### Calculated density and minimum optical phonon frequency for crystals of four elements

Below are density and minimum optical phonon frequency of 18 crystals of four elements. All values come from MACE-MPA-0 calculations run in MACE.

```
crystal      structure  density (g/cm³)  min. optical phonon at Γ (cm⁻¹)
NiAu2PdSn4       P-3m1            10.08                             50.5
Ca2LiBiO4       P4/mmm             4.97                           −206.5
Si2GeSnO8         Cmmm             5.45                            149.0
ScFeBi2O6           Cm             6.98                             19.1
Sc2TaNbO8           P2             5.66                            109.3
BaHfAl2O6       P2_1/m             5.42                           −176.0
Ti2SnPbO6         Amm2             6.47                             11.7
LuSc2TiO6          R32             5.65                           −228.0
CdGeAs4C2        P-6m2             6.11                           −134.5
Hf2Si3Sn2C3        R3m             7.23                            −48.7
ZnSnBiP           Pmm2             6.15                             17.5
Al2GaInSe6          Cm             4.45                             37.2
CoPtSiGe        Pmc2_1            10.39                             82.6
BaTi2SnO6         Pmm2             4.88                             86.9
Sr2Tl2CuO6        Cmce             7.43                            −55.0
AlGa2Ag3O6        C2/m             6.65                             90.6
Mg4ZrHfO8         C2/m             4.85                             77.6
HfNbCrN3          P3m1             9.87                             94.2
```

The density spans 4.45 g/cm³ (Al2GaInSe6) to 10.39 g/cm³ (CoPtSiGe). Knowing the density of a crystal here says little about its minimum optical phonon frequency. Si2GeSnO8 and BaHfAl2O6 have nearly the same density (5.45 g/cm³ and 5.42 g/cm³), but their minimum optical phonon frequency differs clearly: 149.0 cm⁻¹ against −176.0 cm⁻¹. Mean density: 5.86 g/cm³ for the 11 crystals that contain oxygen, 7.75 g/cm³ for the rest.

Imaginary frequencies appear in the table as negative values, and their presence means the structure is not stable in this form. Caveat: the calculations say nothing on whether all these crystals can be made, and some are paper crystals only.